**Table of density of states near the Fermi level and work function: films that contain yttrium**

For 6 films that contain yttrium I calculated the density of states near the Fermi level and work function with PW91, using SIESTA. The results are in the table. The structures were relaxed beforehand with PBEsol, not with the method used here.

| crystal | crystal structure | film | DOS within 0.2 eV of the Fermi level (states/eV per atom) | work function (eV) |
|---|---|---|---|---|
| YNi(001) | – | 11 Å, Ni at the surface | 0.63 | 2.48 |
| YZrPt2(010) | Amm2 | 3.5 Å | 0.70 | 2.22 |
| Y4Ni3Si(001) | – | 11 Å, Si at the surface | 0.84 | 2.92 |
| YCu(110) | CsCl type | 7.3 Å | 0.84 | 2.71 |
| Y4CrNi3(001) | – | 11 Å, Cr at the surface | 0.89 | 2.65 |
| Y4AlNi3(001) | – | 11 Å, Al at the surface | 0.99 | 3.10 |

As a rule in this table, a larger work function goes together with a higher density of states near the Fermi level. An exception is Y4Ni3Si(001): its work function is larger than that of Y4CrNi3(001) (2.92 eV against 2.65 eV), yet its density of states near the Fermi level is lower (0.84 states/eV per atom against 0.89 states/eV per atom).